# Band gaps of crystals that contain strontium

For 9 crystals that contain strontium, the band gaps were calculated with HSEsol in VASP 6.6.1 and are given in the table. Before these calculations, the structures were relaxed with PBE. The mean atomic mass is fixed by the formula of each crystal.

```
crystal,structure,band gap (eV),mean atomic mass (u)
Sr2HfSi2O8,P4bm,5.2,41.38
Sr3Ti2SnO9,P-3m1,4.0,41.42
SrAl2PbO6,Imm2,1.3,44.48
SrTiSnPbO6,P4_2/mmc,3.8,55.74
BaSrZrHfO6,Pmmm,4.8,59.07
Sr2TaBiO6,I4/m,3.7,66.12
SrCuBiS3,Cmcm,2.2,76.05
SrHgPBr,Pmm2,1.3,99.77
SrHfSb2Te2,P4mm,0.0,127.47
```

A higher mean atomic mass mostly goes with a smaller band gap in this table. Sr2TaBiO6 has a higher mean atomic mass than SrAl2PbO6, 66.12 u against 44.48 u. Its band gap is nevertheless larger, 3.7 eV against 1.3 eV. Among these crystals, the band gap is largest for Sr2HfSi2O8 (5.2 eV) and smallest for SrHfSb2Te2 (0.0 eV).